We calculated the substitution energy and change in volume per atom of 11 point defects in crystals that contain indium with SevenNet-0. The calculations used SevenNet. The table gives the results.

```
crystal     crystal structure                      defect  substitution energy (eV)  change in volume (%)
ScInSiGeO7                 P1   N-doped, cell of 33 atoms                       4.8                   0.8
InP                 rock salt   C-doped, cell of 32 atoms                       3.6                  -1.0
ScInN2                 Pmn2_1   C-doped, cell of 32 atoms                       3.4                   0.8
AlIn5N6                    Cm  Hg-doped, cell of 36 atoms                       2.6                   0.9
AlInS3                    R32  Hg-doped, cell of 30 atoms                       2.6                   3.0
MgIn3Pt2                  R3m  Au-doped, cell of 24 atoms                       0.6                   1.1
Al2In2PN3                Pmm2  Mg-doped, cell of 32 atoms                       0.4                   0.8
Ga4InSb5                   Cm  Zn-doped, cell of 30 atoms                       0.0                  -0.5
InCuSiSe4                 I-4  Al-doped, cell of 35 atoms                      -0.9                  -0.2
In4CuAg                  I422  Pt-doped, cell of 24 atoms                      -1.3                  -1.8
GaInCu2O4               P-3m1  Mg-doped, cell of 32 atoms                      -1.6                   1.0
```

The highest substitution energy in the table belongs to N-doped ScInSiGeO7 (4.8 eV). The lowest substitution energy belongs to Mg-doped GaInCu2O4 (-1.6 eV). Here, knowing the substitution energy says little about the change in volume per atom. On average, the substitution energy is -1.3 eV for the 3 crystals that contain copper. For the rest, it is 2.2 eV. The energies are for neutral defects. Atoms are taken from or given to the pure elements.